# Table of ionisation energy and band gap for single layers

The following table summarises the ionisation energy and band gap of 13 single layers, each calculated with HSE06+D3(BJ) as implemented in VASP 6.6.1. The geometries entering these calculations come from a prior relaxation with PBE.

```json
[
  {"crystal": "BiI3", "ionisation energy (eV)": 7.22, "band gap (eV)": 3.28},
  {"crystal": "GaGeTe", "ionisation energy (eV)": 5.35, "band gap (eV)": 1.37},
  {"crystal": "GeSnS4", "ionisation energy (eV)": 7.17, "band gap (eV)": 1.83},
  {"crystal": "GaI3", "ionisation energy (eV)": 6.87, "band gap (eV)": 2.30},
  {"crystal": "Al2NCl", "ionisation energy (eV)": 5.99, "band gap (eV)": 3.42},
  {"crystal": "GeSn2Se6", "ionisation energy (eV)": 6.41, "band gap (eV)": 1.02},
  {"crystal": "Sb2Te3", "ionisation energy (eV)": 5.22, "band gap (eV)": 1.15},
  {"crystal": "Bi2Te3", "ionisation energy (eV)": 5.74, "band gap (eV)": 1.61},
  {"crystal": "In2Te3", "ionisation energy (eV)": 5.35, "band gap (eV)": 1.37},
  {"crystal": "InI3", "ionisation energy (eV)": 7.13, "band gap (eV)": 2.77},
  {"crystal": "AlI3", "ionisation energy (eV)": 6.90, "band gap (eV)": 3.32},
  {"crystal": "Ga2TeSe", "ionisation energy (eV)": 5.74, "band gap (eV)": 2.17},
  {"crystal": "CdGeCl6", "ionisation energy (eV)": 8.76, "band gap (eV)": 3.92}
]
```

Among the crystals in the table, CdGeCl6 has the highest ionisation energy (8.76 eV) and Sb2Te3 has the lowest ionisation energy (5.22 eV). Looking down the table, one sees that the band gap mostly follows the ionisation energy: crystals with a higher ionisation energy usually have a larger band gap. A comparison of GeSnS4 with Al2NCl runs against this tendency: GeSnS4 has a higher ionisation energy (7.17 eV against 5.99 eV), and yet its band gap, 1.83 eV, is smaller than the 3.42 eV of Al2NCl. The ionisation energy hardly distinguishes BiI3 (7.22 eV) from GeSnS4 (7.17 eV), but the band gap does: 3.28 eV against 1.83 eV. If the table is split into the 5 crystals that contain tellurium and the others, the mean ionisation energy is 5.48 eV for the first group and 7.06 eV for the second.